Results for indium-doped crystals: distance to the site's neighbours and change in volume per atom

This table collects our PET-OMat-S results for the distance to the site's neighbours and change in volume per atom of 18 indium-doped crystals. We run all calculations in UPET 0.3.1.

| crystal | crystal structure | defect | mean distance to neighbours (Å) | change in volume (%) |
|---|---|---|---|---|
| Ni2SiO4 | spinel | In-doped, cell of 28 atoms | 2.0451 | 5.512 |
| LiSi2N3 | Cmc2_1 | In-doped, cell of 36 atoms | 2.0897 | 4.242 |
| Ge3N4 | I-43d | In-doped, cell of 28 atoms | 2.0966 | 3.355 |
| HfZn2SnO6 | R3 | In-doped, cell of 40 atoms | 2.1145 | 1.198 |
| Si3SnC4 | P3m1 | In-doped, cell of 32 atoms | 2.1489 | −0.051 |
| Ba2ZrHfO6 | P4/mmm | In-doped, cell of 40 atoms | 2.1775 | 0.824 |
| Ba2SnO4 | I4/mmm | In-doped, cell of 35 atoms | 2.1820 | 0.697 |
| Ba2TiPbO6 | Fm-3m | In-doped, cell of 40 atoms | 2.2033 | −0.407 |
| MgCdSn2O6 | R3 | In-doped, cell of 40 atoms | 2.2561 | −0.322 |
| MgF2 | P4_2/mnm | In-doped, cell of 24 atoms | 2.2733 | 6.931 |
| Si7Ge | R3m | In-doped, cell of 32 atoms | 2.5528 | 1.890 |
| BeCd3Se2S2 | Cmm2 | In-doped, cell of 32 atoms | 2.5880 | 3.724 |
| CdP2 | Pna2_1 | In-doped, cell of 24 atoms | 2.6327 | 0.314 |
| WSi2 | I4/mmm | In-doped, cell of 27 atoms | 2.7179 | 2.552 |
| CaMgS2 | R-3m | In-doped, cell of 28 atoms | 2.7664 | 2.019 |
| ZnGaAu | P-62m | In-doped, cell of 27 atoms | 2.8482 | 2.582 |
| MgCdHgTe3 | P3m1 | In-doped, cell of 36 atoms | 2.8696 | 0.478 |
| MgZnCdTe3 | P3m1 | In-doped, cell of 24 atoms | 2.9499 | 2.826 |

Sorting by change in volume per atom leaves the distance to the site's neighbours without a clear pattern.